Quantum ESPRESSO 7.5 was used to calculate the surface energy and work function of 16 films with (001) faces with PBE, and the results were entered in the table.

| crystal | crystal structure | film | surface energy (J/m²) | work function (eV) |
|---|---|---|---|---|
| NbPdSi(001) | Pnma | 15.0 Å | 2.197 | 4.21 |
| LaNiBN(001) | P4/nmm | 7.5 Å | 0.835 | 2.13 |
| Sn(001) | I4_1/amd | 8.9 Å | 0.458 | 4.20 |
| YBi(001) | rock salt | 15.8 Å | 0.476 | 3.97 |
| ScP(001) | rock salt | 10.6 Å | 0.748 | 4.38 |
| SiC(001) | rock salt | 4.1 Å | 1.390 | 4.65 |
| ZrHf2CN2(001) | I4/mmm | 13.9 Å | 1.250 | 2.52 |
| CuS(001) | Cmcm | 5.5 Å | 0.591 | 5.33 |
| Pd(001) | fcc | 13.8 Å | 1.531 | 5.11 |
| NiS2(001) | Pnma | 5.5 Å | 0.257 | 5.17 |
| BaZn2(001) | Imma | 10.2 Å | 0.563 | 2.73 |
| AgAu4(001) | Immm | 7.4 Å | 0.888 | 4.99 |
| WSi2(001) | I4/mmm | 7.9 Å | 2.435 | 4.54 |
| Zr(001) | fcc | 4.5 Å | 1.278 | 3.99 |
| NbW2Si6(001) | C2/m | 9.0 Å | 2.514 | 4.23 |
| WMoC(001) | P2_1/c | 6.1 Å | 3.114 | 4.28 |

Of the crystals listed, CuS(001) had the largest work function, 5.33 eV, and LaNiBN(001) had the smallest work function, 2.13 eV. The work function and the surface energy showed no evident connection among these crystals. The work function was almost equal for Pd(001) (5.11 eV) and NiS2(001) (5.17 eV), whereas the surface energy was distinctly different (1.531 J/m² and 0.257 J/m²).